# Results for crystals that contain ruthenium: electron–phonon coupling constant and elastic constant C33

Listed below are 10 crystals that contain ruthenium together with their electron–phonon coupling constant and elastic constant C33. Each value comes from a calculation with PBEsol in the unnamed code.

| crystal | structure | electron–phonon coupling λ | C33 (GPa) |
|---|---|---|---|
| Ta2RuW | P4/mmm | 0.22 | 451 |
| Al6Ru | R-3 | 0.29 | 202 |
| IrRu5 | R32 | 0.42 | 720 |
| TaCo2Ru | P4/mmm | 0.44 | 412 |
| NiRu2 | P-62m | 0.49 | 548 |
| AgIrRuMo | P3m1 | 0.50 | 400 |
| IrRu2 | CdI2 type | 0.58 | 748 |
| TiRuWC | P6_3mc | 0.69 | 509 |
| Nb2CuRu | I4/mmm | 0.93 | 328 |
| Ti3Al2RuN2 | P3m1 | 1.00 | 302 |

At the upper end of the electron–phonon coupling constant values is Ti3Al2RuN2, with 1.00. At the lower end is Ta2RuW, with 0.22. There is no clear connection between the elastic constant C33 and the electron–phonon coupling constant of these crystals.